Results for crystals that contain tin: mean nearest-neighbour distance, formation energy and density of states near the Fermi level

This entry records the mean nearest-neighbour distance, formation energy and density of states near the Fermi level of 13 crystals that contain tin. The values came from vdW-DF-C09 calculations run in SIESTA 5.4.2. The mean atomic mass in the table was not calculated in these runs. It follows from the formula.

| crystal | mean nearest-neighbour distance (Å) | formation energy (eV/atom) | DOS within 0.2 eV of the Fermi level (states/eV per atom) | mean atomic mass (u) |
|---|---|---|---|---|
| InAg7AuSn (Pm) | 2.8483 | 0.0558 | 0.30 | 119 |
| Mo3Ge2Sn2C3 (P3m1) | 2.2379 | 0.4939 | 0.52 | 71 |
| InSn4 (Ccce) | 3.0149 | 0.0282 | 0.53 | 118 |
| PtSn4 (Ccce) | 2.8224 | -0.3014 | 0.36 | 134 |
| Ni3Sn3Sb (Cm) | 2.5829 | -0.1815 | 0.44 | 93 |
| AuSn4 (Ccce) | 2.8905 | -0.1124 | 0.43 | 134 |
| Cu2GeSnO4 (P4mm) | 2.0009 | -0.9798 | 0.35 | 48 |
| NiCu2PdSn4 (P-3m1) | 2.5997 | -0.1548 | 0.39 | 96 |
| FeSnS3 (R3m) | 2.4165 | -0.5209 | 0.85 | 54 |
| CoCuAuSn (P3m1) | 2.4882 | 0.2669 | 0.66 | 110 |
| Hg4SnS5 (R-3m) | 2.7424 | -0.4707 | 0.21 | 108 |
| SnAs (rock salt) | 2.8917 | -0.1279 | 0.32 | 97 |
| TiSn (NiAs type) | 2.8000 | -0.1205 | 0.65 | 83 |

Crystals with a larger mean nearest-neighbour distance mostly had a higher mean atomic mass as well. One case ran the other way: TiSn, with the larger mean nearest-neighbour distance (2.8000 Å against 2.4882 Å for CoCuAuSn), had a mean atomic mass of 83 u, lower than the 110 u of CoCuAuSn. The mean nearest-neighbour distance was largest for InSn4 (3.0149 Å) and smallest for Cu2GeSnO4 (2.0009 Å).